Calculated net spin moments per atom outside the frozen 4f shells for crystals of four elements

Below you'll find the net spin moments per atom outside the frozen 4f shells of 12 crystals of four elements. Everything was calculated in VASP at the PBE level. Just to be clear, the mean atomic mass comes from the formula, not from the calculations.

```
crystal       structure  mean atomic mass (u)  net moment per atom, without frozen 4f (μB)
Sm6CoNiSn          Immm                126.50                                         0.00
PrDy2GaFe3         Cmcm                100.45                                         0.00
NdFeGeSn           Immm                 97.86                                         0.37
Er2YMn2Ge2         Pbcm                 96.94                                         0.00
LiLa2TmNi3         Cmcm                 89.97                                         0.00
Er2V2Cr2Ga5        Ibam                 80.82                                         0.00
ErTi2Fe3Ge3        Ima2                 72.05                                         0.03
TbMn2OsSi4         Cmcm                 71.42                                         0.04
Sm2Dy2Mn13C4       Cmmm                 66.09                                         1.00
DyTiFe5Co6         Imm2                 64.86                                         1.35
ErMn2Al8In2        Cmcm                 55.59                                         0.16
Sm2Fe8Co13B6      Fm-3m                 54.43                                         1.09
```

Mean atomic mass and net spin moment per atom outside the frozen 4f shells mostly pull in opposite directions in this table. One exception is NdFeGeSn against Er2V2Cr2Ga5: NdFeGeSn has the higher mean atomic mass (97.86 u versus 80.82 u), but its net spin moment per atom outside the frozen 4f shells is larger, 0.37 μB versus 0.00 μB. The 3 crystals that contain cobalt have a mean net spin moment per atom outside the frozen 4f shells of 0.81 μB, the rest 0.18 μB.